## Calculated shear modulus, Debye temperature and density of crystals of space group Cm

The table covers 12 crystals of space group Cm. Their shear modulus, Debye temperature and density were obtained from calculations with PET-OMat-S in UPET 0.3.1.

```
crystal      shear modulus (GPa)  elastic Debye temperature (K)  density (g/cm³)
WMoSi2Ge2                    137                            522              9.2
WSiGe                        136                            480             10.8
ZrHfTi3MoN6                  132                            623              7.8
NbVW2Si5                     109                            491              8.5
Y2Sc2InN5                    106                            602              5.7
TaNbAsP                      100                            423              9.3
AlGa4InN6                     96                            592              5.7
Si11Sn                        55                            528              2.8
Al5GaAs4P2                    42                            405              3.5
ZnCdCo2O4                     29                            320              5.6
AlGa4InSb6                    26                            235              5.1
AlGa2InSb4                    24                            229              5.0
```

The density ranges from 2.8 g/cm³ for Si11Sn to 10.8 g/cm³ for WSiGe. The density follows the shear modulus in most cases: a higher shear modulus, a higher density. Compare ZrHfTi3MoN6 and TaNbAsP: shear modulus 132 GPa and 100 GPa, density 7.8 g/cm³ and 9.3 g/cm³. Despite the higher shear modulus, ZrHfTi3MoN6 has the lower density. Averaged over the 3 crystals that contain tungsten, the density is 9.5 g/cm³, against 5.6 g/cm³ for the rest.